Computed densities of crystals that contain rhenium

The densities of 10 crystals that contain rhenium were determined by PBE+D3(BJ) calculations in VASP 6.6.1 and are presented below. The mean atomic mass is not a computed quantity but follows directly from the chemical formula.

| crystal | density (g/cm³) | mean atomic mass (u) |
|---|---|---|
| ReMoTe2S2 (Cm) | 8.34 | 100.25 |
| TaReSe2S2 (P3m1) | 8.54 | 98.20 |
| HfReSe2S2 (P3m1) | 7.92 | 97.79 |
| Re2Mo2Se7S (P3m1) | 8.36 | 95.76 |
| ReWS4 (P-3m1) | 8.02 | 83.05 |
| ReWS4 (R3m) | 7.99 | 83.05 |
| Nb2Re2Se3S5 (P3m1) | 7.07 | 79.62 |
| ReMoSeS3 (Pmm2) | 7.19 | 76.22 |
| Re2Sn2SeS7 (Pm) | 6.40 | 76.10 |
| ReWMo2S8 (Pmm2) | 6.58 | 68.20 |

A higher mean atomic mass is, for the most part, accompanied by a higher density. One departure from the trend concerns HfReSe2S2 and ReWS4 (P-3m1): the mean atomic mass of HfReSe2S2 is higher (97.79 u versus 83.05 u), yet its density (7.92 g/cm³) is lower than that of ReWS4 (P-3m1) (8.02 g/cm³).